## Computed mean nearest-neighbour distance and surface energy, films that contain titanium

The table lists the mean nearest-neighbour distance and surface energy of 7 films that contain titanium, calculated with SevenNet-l3i5 in SevenNet.

```
crystal,crystal structure,film,mean nearest-neighbour distance (Å),surface energy (J/m²)
TiO2(001),C2/m,12.7 Å,1.87,0.4
TiVO4(100),I-4m2,3.7 Å,1.83,0.4
TiIrO4(100),I-4m2,7.7 Å,1.89,0.6
BaSrTiO4(100),I4mm,7.9 Å,2.12,0.8
LaTiO3(001),Pnma,8.3 Å,2.03,0.9
TiNiO3(0001),R-3,18.1 Å,1.89,1.7
HfTi2N3(001),Immm,4.6 Å,2.10,2.6
```

Where the surface energy is higher, the mean nearest-neighbour distance tends to be larger as well. The tendency does not hold for TiNiO3(0001) against BaSrTiO4(100). With a surface energy of 1.7 J/m² against 0.8 J/m², TiNiO3(0001) still has a mean nearest-neighbour distance of 1.89 Å, which is smaller than the 2.12 Å of BaSrTiO4(100).